### Volume per atom and density of crystals of space group Imm2 that contain selenium: calculated values

For 11 crystals of space group Imm2 that contain selenium, the volume per atom and density were calculated with PET-MAD-S 1.6, using UPET, and are listed below. The column of mean atomic mass is derived from the formula alone.

```
crystal     mean atomic mass (u)  volume per atom (Å³)  density (g/cm³)
Ta2GeSe                    128.4                 17.47           12.199
Zn4CdSe4S                   72.2                 23.18            5.171
Ga2Se3                      75.3                 25.32            4.936
Cd5SeS4                     76.9                 26.01            4.912
Zn3Te2Se                    88.4                 26.48            5.543
Mg3CdHgSe5                  78.1                 27.49            4.717
Cd5TeSeS3                   86.5                 27.82            5.162
Pb5Se2S3                   129.0                 28.02            7.645
SnPb2TeSe2                 136.4                 30.82            7.350
Cd3Te2Se                   111.9                 33.02            5.627
Hg3Te2Se                   156.0                 33.56            7.719
```

Ordering the crystals by volume per atom shows that the mean atomic mass is generally higher where the volume per atom is larger. Compared with Ta2GeSe, Mg3CdHgSe5 has a larger volume per atom (27.49 Å³ against 17.47 Å³) but a mean atomic mass that is lower (78.1 u against 128.4 u). This pair runs against the tendency. Averaged over the 5 crystals that contain tellurium, the volume per atom is 30.34 Å³. For the remaining crystals it is 24.58 Å³. Cd5TeSeS3 and Pb5Se2S3 have nearly the same volume per atom (27.82 Å³ and 28.02 Å³) but clearly different mean atomic masses (86.5 u and 129.0 u).